I ran r2SCAN calculations in VASP 6.6.1 for 10 antimony vacancies and collected their maximum shift of a host atom, defect formation energy and outward shift of the neighbours in the table below.

```
crystal       crystal structure                                                defect  max. shift of a host atom (Å)  defect formation energy (eV)  mean outward shift of neighbours (Å)
Sb4Te3Se3                     –     Sb vacancy (site 2 of 4), sheet, cell of 19 atoms                           2.32                         1.784                                  −0.4
AlIn2Sb3                   P3m1  Sb vacancy (next to 1 Al and 3 In), cell of 23 atoms                           0.83                         2.643                                  −0.2
Al3Ga2Sb5                   R3m            Sb vacancy (site 2 of 5), cell of 29 atoms                           0.82                         3.918                                  −0.3
Ga2In3Sb2As3                R3m           Sb vacancy (next to 4 In), cell of 29 atoms                           0.57                         1.643                                  −0.3
SrCd2Sb2                  P-3m1                          Sb vacancy, cell of 29 atoms                           0.53                         2.460                                  −0.2
Na3Sb                  P6_3/mmc                          Sb vacancy, cell of 23 atoms                           0.47                         1.135                                   0.1
AlGa2Sb2P                  P3m1  Sb vacancy (next to 3 Al and 1 Ga), cell of 23 atoms                           0.40                         3.163                                  −0.2
Al3GaSbN3                     –                   Sb vacancy, sheet, cell of 31 atoms                           0.34                         0.077                                   0.0
Hf2GaSb3                  P-4m2            Sb vacancy (8-fold site), cell of 23 atoms                           0.20                         2.302                                  −0.1
BaPtSb                    P-6m2                          Sb vacancy, cell of 23 atoms                           0.20                         3.002                                   0.2
```

As a rule in this table, a larger maximum shift of a host atom goes together with a smaller outward shift of the neighbours. One pair that does not fit is the Sb vacancy in AlIn2Sb3 (maximum shift of a host atom 0.83 Å, outward shift of the neighbours −0.2 Å) and the Sb vacancy in Ga2In3Sb2As3 (maximum shift of a host atom 0.57 Å, outward shift of the neighbours −0.3 Å). The maximum shift of a host atom of the Sb vacancy in AlIn2Sb3 is larger, and still its outward shift of the neighbours is larger.

All defects here are neutral. Energies refer to atoms exchanged with the pure elements.